Elastic constant C12, band gap and elastic constant C13 of crystals that contain bromine

Below are calculated elastic constant C12, band gap and elastic constant C13 for 10 crystals that contain bromine. Method: PBE, program: SIESTA 5.4.2.

| crystal | C12 (GPa) | band gap (eV) | C13 (GPa) |
|---|---|---|---|
| Cs3Rb2I3Br2 (I4/mmm) | 15 | 3.8 | 5.1 |
| SrLi4Te2Br2 (P4/mmm) | 8 | 2.4 | 11.5 |
| SrLi4Se2Br2 (P4/mmm) | 15 | 2.8 | 14.6 |
| KTlBr2 (P-3m1) | 16 | 3.3 | 15.3 |
| NaLiBrCl (R3m) | 18 | 4.5 | 15.8 |
| Li3AuBr4 (I4/mmm) | 23 | 0.0 | 21.5 |
| Zn2BiBr (R-3m) | 43 | 0.0 | 34.7 |
| Zn2AsBr (R-3m) | 56 | 0.0 | 38.4 |
| Ti4P2IBr (P-6m2) | 60 | 0.0 | 45.3 |
| Sc2BiBrO4 (P4/mmm) | 85 | 2.4 | 53.1 |

Crystals with a higher elastic constant C13 mostly have a higher elastic constant C12 as well, though not in every case. SrLi4Te2Br2 and Cs3Rb2I3Br2 go against this. SrLi4Te2Br2 has the higher elastic constant C13 of the two (11.5 GPa against 5.1 GPa), yet its elastic constant C12 is lower: 8 GPa against 15 GPa. Mean elastic constant C12: 16 GPa for the 4 crystals that contain lithium, 46 GPa for all others.